Degree of spin polarisation near the Fermi level and net spin moment per atom of crystals of two elements

Below are optB88-vdW values of degree of spin polarisation near the Fermi level and net spin moment per atom for 9 crystals of two elements, obtained with SIESTA. Mean atomic masses derive from the chemical formulas, not from the calculations.

| crystal | structure | degree of spin polarisation (%) | net moment per atom (μB) | mean atomic mass (u) |
|---|---|---|---|---|
| TiCl3 | R-3 | 99.99 | 0.25 | 38.55 |
| CuCl2 | R-3m | 86.19 | 0.32 | 44.82 |
| FeGe | P6/mmm | 45.47 | 0.67 | 64.24 |
| ZnFe | CsCl type | 50.48 | 1.01 | 60.61 |
| MnNi3 | Cu3Au type | 6.73 | 1.15 | 57.75 |
| FeNi3 | Cu3Au type | 59.94 | 1.18 | 57.98 |
| MnGa | P4/mmm | 27.35 | 1.25 | 62.33 |
| FeNi | P4/mmm | 41.63 | 1.60 | 57.27 |
| MnNi | CsCl type | 62.06 | 2.17 | 56.82 |

- TiCl3 has the highest degree of spin polarisation near the Fermi level (99.99 %), MnNi3 the lowest (6.73 %).
- Where the degree of spin polarisation near the Fermi level is higher, the mean atomic mass is usually lower.
- The trend does not hold for FeGe and MnNi3: with a higher degree of spin polarisation near the Fermi level (45.47 % against 6.73 %), FeGe has a higher mean atomic mass (64.24 u against 57.75 u).
- Likewise, the higher degree of spin polarisation near the Fermi level of ZnFe relative to FeNi (50.48 % vs. 41.63 %) coincides with a higher mean atomic mass (60.61 u vs. 57.27 u).
- The mean degree of spin polarisation near the Fermi level is 32.05 % for the 3 crystals that contain manganese and 63.95 % for all others.